We look at 9 crystals of space group I-4 in this table. The columns hold the electronic permittivity and effective hole mass. Every value was calculated with the unnamed code using r2SCAN+D3(BJ)-ATM.

| crystal | electronic relative permittivity | hole mass (mₑ) |
|---|---|---|
| YV2AlO8 | 5.1 | 1.719 |
| YV2InO8 | 5.0 | 2.354 |
| MgCdSn2P4 | 9.2 | 0.274 |
| MgCdSi2P4 | 8.6 | 0.371 |
| AlGaAg2S4 | 5.7 | 0.756 |
| YV2GaO8 | 5.4 | 1.809 |
| Zn2SiGeP4 | 10.0 | 0.295 |
| LuYV2O8 | 4.7 | 2.149 |
| Mg2SiGeP4 | 8.1 | 0.361 |

In this set, YV2InO8 has the largest effective hole mass: 2.354 mₑ. MgCdSn2P4 lies at the other end, with 0.274 mₑ. A rough rule holds in this set. A larger effective hole mass tends to come with a lower electronic permittivity. Treat it as a tendency only. Not every pair follows the trend. For YV2InO8 the effective hole mass is 2.354 mₑ and the electronic permittivity is 5.0. For LuYV2O8 they are 2.149 mₑ and 4.7. So YV2InO8 has the larger effective hole mass, but its electronic permittivity is higher. Now group the crystals. Take the 4 that contain vanadium. Their effective hole mass averages 2.008 mₑ. For the rest, the average is 0.411 mₑ. The values YV2AlO8 1.719 mₑ, YV2GaO8 1.809 mₑ, YV2InO8 2.354 mₑ form a clean series. Only one element changes, from group member to group member. The effective hole mass goes up at every step.